This table covers 7 crystals that contain strontium. Its columns give the band gap, mean nearest-neighbour distance and density, computed with PBEsol using Quantum ESPRESSO 7.5. The mean atomic mass is given by the composition. The calculations do not produce it.

```
crystal      structure  band gap (eV)  mean atomic mass (u)  mean nearest-neighbour distance (Å)  density (g/cm³)
SrCd4Ir           Pmma           0.00                 121.6                               2.7797             8.78
Sr2ZrSnO6         Pmm2           2.64                  48.1                               2.1759             5.81
SrCdF4            R-3m           4.06                  46.0                               2.3634             5.29
Rb5Sr2Bi3       I4/mmm           0.00                 123.0                               3.6595             4.42
SrSiN2          P2_1/c           2.95                  35.9                               1.9403             4.38
SrCa3Zn2As4       Amm2           0.22                  63.8                               2.5435             3.76
SrCaPBr         P4/mmm           0.00                  59.6                               2.9230             3.61
```

The mean nearest-neighbour distance and the mean atomic mass tend to move together. A larger mean nearest-neighbour distance usually comes with a higher mean atomic mass. There can be exceptions. Compare SrCdF4 with Sr2ZrSnO6. The mean nearest-neighbour distance is 2.3634 Å for SrCdF4 and 2.1759 Å for Sr2ZrSnO6. The mean atomic mass is 46.0 u for SrCdF4 and 48.1 u for Sr2ZrSnO6. So here the trend breaks, since the mean atomic mass of SrCdF4 is lower.